The table gives band gaps for 7 crystals that contain beryllium, calculated with PBEsol in Quantum ESPRESSO. The column of mean atomic mass needs no calculation, only the formula.

```
crystal         structure  band gap (eV)  mean atomic mass (u)
Zn2BeHgTe2Se2        Pmm2          0.282                    94
LaBe            CsCl type          0.000                    74
MgBe5B4O12           P2/m          5.223                    14
Be3NF3              Pm-3m          6.486                    14
MgBe2P2             P-3m1          0.574                    21
BeFeCo2           Heusler          0.000                    46
BeSiCO         I2_12_12_1          1.263                    16
```

A larger band gap tends to go with a lower mean atomic mass, though not in every case. One exception: Zn2BeHgTe2Se2 has a larger band gap than BeFeCo2, 0.282 eV against 0.000 eV, but a higher mean atomic mass, 94 u against 46 u.